## Computed density, volume per atom and formation energy for crystals of four elements

The table below lists the density, volume per atom and formation energy of 14 crystals of four elements, as calculated with PBE in CP2K. It should be stated that the mean atomic mass follows from the formula alone and is not a calculated quantity.

```
crystal      structure  mean atomic mass (u)  density (g/cm³)  volume per atom (Å³)  formation energy (eV/atom)
Na2SrTa2Te7     I4/mmm                   116             5.40                 35.60                      -0.427
In4Sb2AsP         P222                   101             5.17                 32.45                      -0.149
Ga2In5As3P4        R3m                    76             4.77                 26.41                      -0.260
Sr3CaAs2H2        Fmmm                    57             3.64                 25.96                      -0.856
Ca2MgCuPd         Imm2                    55             3.92                 23.23                      -0.394
Hf2Sn2SeS7          P1                    75             5.81                 21.38                      -0.811
Cu2ZnSnS4          I-4                    55             4.41                 20.67                      -0.487
Cu4AgAs3S4          Pm                    60             4.88                 20.28                      -0.106
TaBiN2Cl2         Cmmm                    81             7.07                 19.12                      -0.466
ZrTi2VSi4         Pmmm                    44             4.81                 15.13                      -0.435
Sr2TiSnO6         Pmm2                    44             5.44                 13.36                      -2.591
Ti2Ta2CN          Cmmm                    81            10.10                 13.25                      -0.880
MgZrB2O6           R-3                    23             3.76                 10.30                      -2.754
YAl2GaO6           R32                    31             5.12                 10.01                      -2.717
```

At the upper end of the range, Cu4AgAs3S4 reaches a formation energy of -0.106 eV/atom. At the lower end stands MgZrB2O6, with -2.754 eV/atom. In general, the larger the volume per atom, the higher the formation energy, with some exceptions.

One departure from the trend concerns Na2SrTa2Te7 and Cu4AgAs3S4. With a volume per atom of 35.60 Å³, Na2SrTa2Te7 lies above Cu4AgAs3S4 at 20.28 Å³, but its formation energy, -0.427 eV/atom, is lower than that of Cu4AgAs3S4, -0.106 eV/atom. Although the volume per atom of Sr2TiSnO6 (13.36 Å³) is close to that of Ti2Ta2CN (13.25 Å³), their formation energies differ markedly, at -2.591 eV/atom and -0.880 eV/atom. For the 3 entries that contain oxygen, the mean formation energy amounts to -2.687 eV/atom, as against -0.479 eV/atom for the remainder.